For this table I ran UPET 0.3.1 with PET-MAD-S 1.6 on 12 crystals of space group R-3 and took their Debye temperature, maximum zone-centre phonon frequency without LO shift and elastic constant C11 from the output.

| crystal | elastic Debye temperature (K) | max. phonon at Γ, no LO shift (cm⁻¹) | C11 (GPa) |
|---|---|---|---|
| PdSnH6 | 293 | 1776 | 54.75 |
| TeSO6 | 818 | 815 | 331.21 |
| TiCu2WO6 | 514 | 786 | 343.78 |
| GaInF6 | 368 | 618 | 68.98 |
| Al6Ru | 589 | 392 | 220.29 |
| Li2MoGeS6 | 371 | 390 | 93.14 |
| TiZnCl6 | 311 | 338 | 54.49 |
| Al6Ag | 419 | 323 | 146.39 |
| CaPdBr6 | 179 | 242 | 42.61 |
| TiZnBr6 | 200 | 232 | 43.91 |
| LiBiBr6 | 93 | 208 | 21.22 |
| TiZnI6 | 159 | 196 | 39.04 |

The maximum zone-centre phonon frequency without LO shift ranges from 196 cm⁻¹ for TiZnI6 up to 1776 cm⁻¹ for PdSnH6. Where the elastic constant C11 is higher, the maximum zone-centre phonon frequency without LO shift is mostly higher as well. One case that goes against this is Al6Ru and PdSnH6: Al6Ru has the higher elastic constant C11 of the two (220.29 GPa against 54.75 GPa), yet its maximum zone-centre phonon frequency without LO shift of 392 cm⁻¹ is lower than the 1776 cm⁻¹ of PdSnH6. When only one element is replaced by the next one down its group, I see the maximum zone-centre phonon frequency without LO shift decrease each time: TiZnCl6 338 cm⁻¹, TiZnBr6 232 cm⁻¹, TiZnI6 196 cm⁻¹. If I take only the 3 crystals that contain bromine, the maximum zone-centre phonon frequency without LO shift averages 227 cm⁻¹. The others average 626 cm⁻¹.